For 12 crystals that contain hafnium, we calculated the formation energy and shear modulus with PBEsol, using VASP, and the results are collected in the table below. The calculations do not establish that every crystal listed here can be made, and a few of them exist only on paper.

```
crystal              formation energy (eV/atom)  shear modulus (GPa)
HfRuN2 (P4/mmm)                         -0.7662                   87
Hf2Au (I4/mmm)                          -0.4618                   62
HfTi3Ni4Si4 (P-43m)                     -0.8175                   98
LuZrHf2 (Pmm2)                           0.0313                   55
HfTiAg (I4mm)                           -0.0915                   53
Y4HfTi3O14 (R-3m)                       -3.5201                  104
Hf2SeN2 (P-3m1)                         -1.7993                   88
HfWN2O2 (Pc)                            -1.8868                  118
ZrHf3CN (Amm2)                          -1.0489                  106
HfO2 (fluorite)                         -3.6191                  121
ZrHf2CN2 (I4mm)                         -1.6983                  189
ZrHfZn (I4mm)                           -0.1763                   47
```

Of all the entries, LuZrHf2 reaches the highest formation energy, 0.0313 eV/atom, whereas HfO2 shows the lowest, -3.6191 eV/atom. As a rule, though not without exceptions, a higher shear modulus goes along with a lower formation energy in this set. The trend does not hold for ZrHf2CN2 and Y4HfTi3O14. Although the shear modulus of ZrHf2CN2, 189 GPa, is higher than that of Y4HfTi3O14, 104 GPa, its formation energy is higher, at -1.6983 eV/atom against -3.5201 eV/atom. Of the entries, 3 crystals contain oxygen, and their mean formation energy is -3.0087 eV/atom, whereas the remaining crystals average -0.7587 eV/atom. Y4HfTi3O14 and ZrHf3CN have nearly the same shear modulus (104 GPa and 106 GPa), but their formation energy differs clearly, at -3.5201 eV/atom and -1.0489 eV/atom.